Calculated minimum direct gaps of crystals that contain silicon

For 12 crystals that contain silicon, we calculated the minimum direct gaps with LDA, using ABINIT 10.8.3. The results are collected in the table below. The geometries used throughout were relaxed beforehand with PBE, a different method from the one used for the properties. The mean atomic mass listed alongside is simply derived from each formula.

\begin{tabular}{lrr}
\hline
crystal & mean atomic mass (u) & minimum direct gap (eV) \\
\hline
SiO2 (fluorite) & 20.0 & 1.84 \\
Si3N4 (I-43d) & 20.0 & 4.09 \\
SiC (P3m1) & 20.0 & 2.83 \\
TiSiO4 (P-42\_1m) & 23.3 & 1.49 \\
SiGeO4 (P-42\_1m) & 27.5 & 2.57 \\
Si3SnO8 (C2) & 27.6 & 3.31 \\
ZnSiN2 (R3m) & 30.4 & 0.68 \\
ZrSiO4 (P-42\_1m) & 30.6 & 2.59 \\
SnSiO4 (F-43m) & 35.1 & 2.67 \\
Ag2Si2O5 (P2) & 39.1 & 1.39 \\
SiSnC2 (P6\_3mc) & 42.7 & 2.33 \\
HfSiO4 (P-42\_1m) & 45.1 & 3.00 \\
\hline
\end{tabular}

Comparing the mean atomic mass with the minimum direct gap, no clear trend emerges across these crystals. Si3N4 has the largest minimum direct gap in the table, at 4.09 eV, and ZnSiN2 has the smallest minimum direct gap, at 0.68 eV. For ZnSiN2 and ZrSiO4 the mean atomic mass is nearly the same, 30.4 u and 30.6 u, whereas the minimum direct gap differs clearly: 0.68 eV for ZnSiN2 and 2.59 eV for ZrSiO4.